**Band gap, density, formation energy and mean nearest-neighbour distance for a set of crystals of space group Cm that contain sulfur**

For this exercise we took 11 crystals of space group Cm that contain sulfur and calculated their band gap, density, formation energy and mean nearest-neighbour distance with rVV10, using the unnamed plane-wave code. The results are in the table.

<table>
<tr><th>crystal</th><th>band gap (eV)</th><th>density (g/cm³)</th><th>formation energy (eV/atom)</th><th>mean nearest-neighbour distance (Å)</th></tr>
<tr><td>Ti3TeS5</td><td>0.00</td><td>3.8</td><td>−1.17</td><td>2.478</td></tr>
<tr><td>Sn2TeSeS2</td><td>0.00</td><td>5.2</td><td>−0.29</td><td>2.739</td></tr>
<tr><td>Sn4Se7S</td><td>0.22</td><td>5.5</td><td>−0.32</td><td>2.739</td></tr>
<tr><td>Pt2MoSnS8</td><td>0.00</td><td>5.7</td><td>−0.46</td><td>2.440</td></tr>
<tr><td>Sb6Te4Se4S</td><td>0.19</td><td>5.8</td><td>−0.22</td><td>2.945</td></tr>
<tr><td>WGeSe2S2</td><td>0.00</td><td>5.9</td><td>−0.36</td><td>2.427</td></tr>
<tr><td>WSnSe2S2</td><td>0.00</td><td>6.0</td><td>−0.39</td><td>2.503</td></tr>
<tr><td>Nb4Te5S3</td><td>0.00</td><td>6.0</td><td>−0.67</td><td>2.629</td></tr>
<tr><td>PtGe4Te4S</td><td>0.00</td><td>6.4</td><td>−0.12</td><td>2.708</td></tr>
<tr><td>Pt2ReSnS8</td><td>0.00</td><td>6.4</td><td>−0.40</td><td>2.441</td></tr>
<tr><td>WPbSe2S2</td><td>0.00</td><td>6.7</td><td>−0.34</td><td>2.521</td></tr>
</table>

The formation energy was highest for PtGe4Te4S at −0.12 eV/atom and lowest for Ti3TeS5 at −1.17 eV/atom. Next we compared the mean nearest-neighbour distance with the formation energy. Crystals with a larger mean nearest-neighbour distance mostly had a higher formation energy as well, though not in every case. The trend did not hold for every pair. Nb4Te5S3 had the larger mean nearest-neighbour distance (2.629 Å against 2.427 Å), yet its formation energy (−0.67 eV/atom) was lower than that of WGeSe2S2 (−0.36 eV/atom). The mean formation energy was −0.32 eV/atom for the 6 crystals that contain selenium and −0.56 eV/atom for all the others.